For 7 crystals of three elements, the table gives the effective electron mass and effective hole mass, as calculated with optB88-vdW in CP2K 2026.2. Before these calculations, the structures had been relaxed with PBE.

| crystal | structure | electron mass (mₑ) | hole mass (mₑ) |
|---|---|---|---|
| ZnCdTe2 | P3m1 | 0.06 | 0.198 |
| CsAu2I3 | Cmcm | 0.29 | 1.354 |
| Sc5Al3N8 | P2/m | 0.26 | 0.329 |
| MgCdTe2 | P3m1 | 0.09 | 0.275 |
| Al5AgS8 | F-43m | 0.21 | 1.074 |
| LiCuH2 | R-3m | 0.17 | 0.188 |
| Cd4PbSe5 | Imm2 | 0.72 | 2.094 |

The effective electron mass is largest for Cd4PbSe5 (0.72 mₑ) and smallest for ZnCdTe2 (0.06 mₑ). In most cases, the crystal with the larger effective electron mass also has the larger effective hole mass. This does not hold for Sc5Al3N8 and Al5AgS8. The effective electron mass of Sc5Al3N8, 0.26 mₑ, exceeds the 0.21 mₑ of Al5AgS8, but the effective hole mass of Sc5Al3N8 is smaller: 0.329 mₑ against 1.074 mₑ.